Listed here are the minimum direct gap and mean nearest-neighbour distance of 6 crystals that contain oxygen, as obtained from rev-vdW-DF2 calculations run in VASP.

```
crystal	structure	minimum direct gap (eV)	mean nearest-neighbour distance (Å)
Tl2O	R-3m	0.53	2.55
Ge4S3O	Pm	1.35	2.27
WO2	R3m	1.50	2.05
MgSnO2	P2_1/m	2.34	2.04
ZnSnO3	R-3	1.45	2.04
CO	P2_13	5.82	1.14
```

If one sorts the crystals by mean nearest-neighbour distance, the minimum direct gap mostly moves the other way: a larger mean nearest-neighbour distance tends to come with a smaller minimum direct gap. One exception is WO2. Its mean nearest-neighbour distance is larger than that of ZnSnO3 (2.05 Å against 2.04 Å), and still its minimum direct gap, at 1.50 eV, is larger than that of ZnSnO3, at 1.45 eV. No crystal in the table exceeds the minimum direct gap of CO, which is 5.82 eV, and none falls below that of Tl2O, which is 0.53 eV.